The table lists the elastic constant C33 and refractive index of 17 crystals that contain arsenic, calculated with PBEsol in Quantum ESPRESSO.

\begin{tabular}{lrrr}
\hline
crystal & structure & C33 (GPa) & long-wavelength refractive index \\
\hline
KAsF6 & R-3 & 11.32 & 1.424 \\
NaAsF6 & R-3 & 21.74 & 1.365 \\
Na2SnAs2S6 & P-3 & 44.70 & 2.703 \\
LiAsF6 & R-3 & 52.25 & 1.435 \\
SrAsH & R3m & 56.83 & 2.845 \\
Ca2AsCl & P3m1 & 66.79 & 2.275 \\
ScAlAs2 & P3m1 & 92.56 & 3.148 \\
SrMg2AsP & P3m1 & 94.65 & 2.909 \\
Al4As3P & P-4m2 & 112.13 & 3.029 \\
Al3As2P & I-4m2 & 113.78 & 3.031 \\
Al3AsP2 & I-4m2 & 120.76 & 2.960 \\
Al4AsP3 & P-4m2 & 122.19 & 2.943 \\
Al2InAsP2 & P3m1 & 143.96 & 3.100 \\
Al3As2P & P3m1 & 149.27 & 3.024 \\
Al2AsP & R3m & 153.44 & 2.989 \\
Al3AsP2 & P3m1 & 157.80 & 2.944 \\
B3SbAs2 & P3m1 & 305.31 & 3.242 \\
\hline
\end{tabular}

B3SbAs2 had the highest refractive index, 3.242, and NaAsF6 the lowest, 1.365. As a tendency, crystals with a higher elastic constant C33 also showed a higher refractive index. A counterexample was Al3AsP2 (P3m1) compared with ScAlAs2. Its elastic constant C33 of 157.80 GPa exceeded the 92.56 GPa of ScAlAs2, but its refractive index of 2.944 was lower than the 3.148 of ScAlAs2.

Whether all of these crystals can be made was not settled by the calculations, and some are known only on paper.